The following values of Fermi velocities were calculated for 6 crystals that contain carbon with WC, using Elk 10.4.9. The geometries used here had been relaxed with LDA. The mean atomic mass in the table is taken from the chemical formula, not from the calculations.

```
crystal         mean atomic mass (u)  mean Fermi velocity (×10⁵ m/s)
TaWCN (R3m)                       98                             6.7
TaNbCN (R3m)                      75                             7.9
VC (P6_3/mmc)                     31                             3.7
VC (rock salt)                    31                             4.9
VC (NiAs type)                    31                             2.8
VC (WC type)                      31                             2.7
```

The mean atomic mass and the Fermi velocity generally rise together across the table. The tendency does not hold for TaWCN and TaNbCN. Although TaWCN has the higher mean atomic mass, 98 u compared with 75 u, its Fermi velocity of 6.7 ×10⁵ m/s is lower than the 7.9 ×10⁵ m/s of TaNbCN. Of the crystals listed, TaNbCN has the highest Fermi velocity (7.9 ×10⁵ m/s) and VC (WC type) the lowest Fermi velocity (2.7 ×10⁵ m/s).